## Crystals of space group P2_1 that contain silicon: density, density of states near the Fermi level, net spin moment per atom and mean nearest-neighbour distance from calculation

The values in the table are the density, density of states near the Fermi level, net spin moment per atom and mean nearest-neighbour distance of 8 crystals of space group P2_1 that contain silicon, each calculated with PBEsol in VASP.

| crystal | density (g/cm³) | DOS within 0.2 eV of the Fermi level (states/eV per atom) | net moment per atom (μB) | mean nearest-neighbour distance (Å) |
|---|---|---|---|---|
| FeMoSi2 | 6.86 | 0.8 | 0.1 | 2.33 |
| TiMnSi2 | 5.13 | 0.6 | 0.1 | 2.36 |
| CrFeSi2 | 6.05 | 0.9 | 0.2 | 2.27 |
| CoRuSi2 | 7.56 | 0.6 | 0.2 | 2.32 |
| VMnSi2 | 5.60 | 0.8 | 0.2 | 2.31 |
| NbMnSi2 | 6.22 | 0.7 | 0.3 | 2.38 |
| MnPtSiGe | 10.61 | 0.4 | 0.3 | 2.37 |
| CrFeSiGe | 7.25 | 0.9 | 0.3 | 2.31 |

Crystals with a higher density of states near the Fermi level mostly had a smaller mean nearest-neighbour distance. One exception was NbMnSi2 compared with TiMnSi2. Its density of states near the Fermi level was higher, at 0.7 states/eV per atom versus 0.6 states/eV per atom, but its mean nearest-neighbour distance, at 2.38 Å, was larger than the 2.36 Å of TiMnSi2. The mean nearest-neighbour distance ranged from 2.27 Å for CrFeSi2 to 2.38 Å for NbMnSi2.